Computed values of elastic constant C11 and shear modulus: crystals of two elements

This table contains calculated elastic constant C11 and shear modulus for 12 crystals of two elements. Method: PBEsol. Program: Quantum ESPRESSO 7.5.

```
crystal     structure  C11 (GPa)  shear modulus (GPa)
TaN         NiAs type     678.96               229.47
SiO2         P4_2/mnm     419.18               210.96
BaB6            Pm-3m     400.69               134.71
NbAs          WC type     243.74               106.57
V2W       cubic Laves     395.43               100.91
TiMo2       CdI2 type     313.71                72.69
CuPd        CsCl type     214.21                54.67
MgCu2     cubic Laves     158.07                50.89
ZnO       zinc blende     171.91                38.72
CdS       zinc blende      74.11                17.53
HgTe           P3_121      47.28                15.17
In2Ge    antifluorite      57.11                 4.13
```

Crystals with a higher elastic constant C11 tend to have a higher shear modulus. Against the trend, V2W, although its elastic constant C11 (395.43 GPa) is higher than that of NbAs (243.74 GPa), has a shear modulus of 100.91 GPa, which is lower than the 106.57 GPa of NbAs. HgTe has the lowest elastic constant C11 in the table, at 47.28 GPa. The highest elastic constant C11, 678.96 GPa, is found for TaN.